Crystals that contain oxygen: calculated degree of spin polarisation near the Fermi level, density of states near the Fermi level, volume per atom and net spin moment per atom

For 11 crystals that contain oxygen I calculated the degree of spin polarisation near the Fermi level, density of states near the Fermi level, volume per atom and net spin moment per atom with r2SCAN, using VASP. The results are in the table.

| crystal | structure | degree of spin polarisation (%) | DOS within 0.2 eV of the Fermi level (states/eV per atom) | volume per atom (Å³) | net moment per atom (μB) |
|---|---|---|---|---|---|
| Sr2CrPbO6 | Fm-3m | 100 | 0.49 | 13.06 | 0.20 |
| La2InRuO6 | I4/m | 100 | 0.44 | 13.23 | 0.10 |
| La2AlRuO6 | R-3 | 100 | 0.43 | 11.68 | 0.10 |
| VO2 | I4_1/amd | 100 | 0.41 | 10.81 | 0.33 |
| SrTiFe2O6 | P4/mmm | 12 | 0.39 | 10.74 | 0.88 |
| BaSrCo2O6 | P-6m2 | 100 | 0.38 | 12.45 | 0.20 |
| CaRhO3 | Cmcm | 99 | 0.27 | 11.15 | 0.20 |
| CaYFe2O5 | P4/mmm | 64 | 0.25 | 11.97 | 0.94 |
| BaSrRu2O6 | P4/mmm | 61 | 0.25 | 12.61 | 0.42 |
| SrRuO3 | I4/mcm | 87 | 0.25 | 12.19 | 0.40 |
| LaAl2FeO6 | P4/mmm | 99 | 0.10 | 10.11 | 0.50 |

There was a general tendency for a higher density of states near the Fermi level to go with a smaller net spin moment per atom. SrTiFe2O6 and SrRuO3 did not fit this. The density of states near the Fermi level of SrTiFe2O6 was higher (0.39 states/eV per atom against 0.25 states/eV per atom), but its net spin moment per atom was larger, 0.88 μB against 0.40 μB. Taking only the 3 crystals that contain iron, I got a mean density of states near the Fermi level of 0.25 states/eV per atom. The others gave a mean of 0.36 states/eV per atom. The lowest density of states near the Fermi level belonged to LaAl2FeO6 (0.10 states/eV per atom) and the highest density of states near the Fermi level to Sr2CrPbO6 (0.49 states/eV per atom).